**Crystals of four elements, with formation energy, mean nearest-neighbour distance and density**

Listed: formation energy, mean nearest-neighbour distance and density of 12 crystals of four elements, computed with SevenNet-l3i5 in SevenNet 0.13.0.

| crystal | structure | formation energy (eV/atom) | mean nearest-neighbour distance (Å) | density (g/cm³) |
|---|---|---|---|---|
| Cd4Te2SeS | Amm2 | -0.531 | 2.689 | 5.299 |
| ZrSiSn2O8 | Cm | -2.095 | 1.812 | 2.460 |
| AlInCdTe4 | I-4 | -0.440 | 2.718 | 5.127 |
| CoNi2RuSi8 | P2/m | -0.426 | 2.328 | 5.119 |
| Zn2Ni2SbAs | P4mm | -0.147 | 2.552 | 7.972 |
| HfSnPb2O6 | Pmm2 | -1.975 | 2.158 | 9.317 |
| TiZnGaIr | F-43m | -0.505 | 2.663 | 10.710 |
| Sr3LiRuO6 | R-3c | -2.201 | 2.160 | 5.051 |
| SrTi2PbO6 | Pmn2_1 | -2.724 | 2.022 | 6.377 |
| Ba2LaNbS6 | C2/m | -1.700 | 2.650 | 4.202 |
| LaY2TiO6 | P3m1 | -3.173 | 2.241 | 5.660 |
| ZrSnPb2O6 | Cm | -1.910 | 2.134 | 8.045 |

A tendency is seen: as the formation energy rises, the mean nearest-neighbour distance mostly rises with it. Compare ZrSiSn2O8 (formation energy -2.095 eV/atom, mean nearest-neighbour distance 1.812 Å) with LaY2TiO6 (formation energy -3.173 eV/atom, mean nearest-neighbour distance 2.241 Å). ZrSiSn2O8 has the higher formation energy, yet the smaller mean nearest-neighbour distance.